This table gives calculated density and mean nearest-neighbour distance for 8 crystals of space group R3m. The method is SevenNet-0, and the calculations were done in SevenNet 0.13.0. The mean atomic mass comes from the formula alone, not from the calculations.

| crystal | density (g/cm³) | mean nearest-neighbour distance (Å) | mean atomic mass (u) |
|---|---|---|---|
| GaCuO2 | 5.6 | 1.91 | 41.3 |
| YSc2In2N5 | 6.2 | 2.32 | 47.8 |
| Si3Ge4Sn3 | 4.7 | 2.53 | 73.1 |
| SiSn | 4.4 | 2.62 | 73.4 |
| BaPbO3 | 7.9 | 2.36 | 78.5 |
| ZnHgS2 | 5.8 | 2.42 | 82.5 |
| CsGeBr3 | 3.8 | 2.87 | 89.1 |
| Ga3In2Sb5 | 5.3 | 2.74 | 104.8 |

- Among these crystals, CsGeBr3 has the largest mean nearest-neighbour distance (2.87 Å) and GaCuO2 the smallest mean nearest-neighbour distance (1.91 Å).
- Where the mean nearest-neighbour distance is larger, the mean atomic mass is mostly higher too.
- Compare Si3Ge4Sn3 with BaPbO3. With 2.53 Å against 2.36 Å, Si3Ge4Sn3 has the larger mean nearest-neighbour distance. Its mean atomic mass, however, is lower, at 73.1 u against 78.5 u.